# Computed values for crystals of space group Pm-3m: heat capacity at 300 K, Debye temperature and entropy at 298 K

For 18 crystals of space group Pm-3m, the heat capacity at 300 K, Debye temperature and entropy at 298 K were calculated with PBEsol using VASP 6.6.1, and the results are collected in the following table.

| crystal | isobaric heat capacity at 300 K (J/(K·mol of atoms)) | elastic Debye temperature (K) | entropy at 298 K (J/(K·mol of atoms)) |
|---|---|---|---|
| Rb4IBr3 | 26 | 129.5 | 56 |
| RbK3I4 | 26 | 124.5 | 55 |
| K4IBr3 | 26 | 158.6 | 50 |
| Ag4BrCl3 | 26 | 145.7 | 49 |
| K4ICl3 | 26 | 193.0 | 47 |
| Sr4TeSe3 | 25 | 249.2 | 42 |
| La4SbAs3 | 25 | 263.9 | 40 |
| Na4BrCl3 | 25 | 279.9 | 38 |
| Y4Sb3P | 24 | 296.2 | 37 |
| Y4Se3S | 25 | 300.3 | 36 |
| Y3SnC | 23 | 394.9 | 33 |
| Ca4TeS3 | 24 | 376.3 | 33 |
| Y4As3P | 24 | 372.6 | 32 |
| Mg8Si3Pb | 23 | 413.8 | 29 |
| Ti3PbB | 22 | 434.6 | 28 |
| Mg8Si3Ge | 23 | 519.2 | 27 |
| Ca3CdO4 | 22 | 556.7 | 22 |
| Sc3InN4 | 20 | 735.4 | 18 |

The values of Debye temperature span the interval between RbK3I4, at 124.5 K, and Sc3InN4, at 735.4 K. The Debye temperature and the entropy at 298 K tend to move in opposite directions: most crystals with a higher Debye temperature have a lower entropy at 298 K. Not every pair follows this rule. With 394.9 K against 372.6 K, Y3SnC has a higher Debye temperature than Y4As3P, but its entropy at 298 K is higher: 33 J/(K·mol of atoms) compared with 32 J/(K·mol of atoms). If the table is divided into the 4 crystals that contain iodine and the others, the mean Debye temperature of the two groups is 151.4 K and 381.3 K respectively.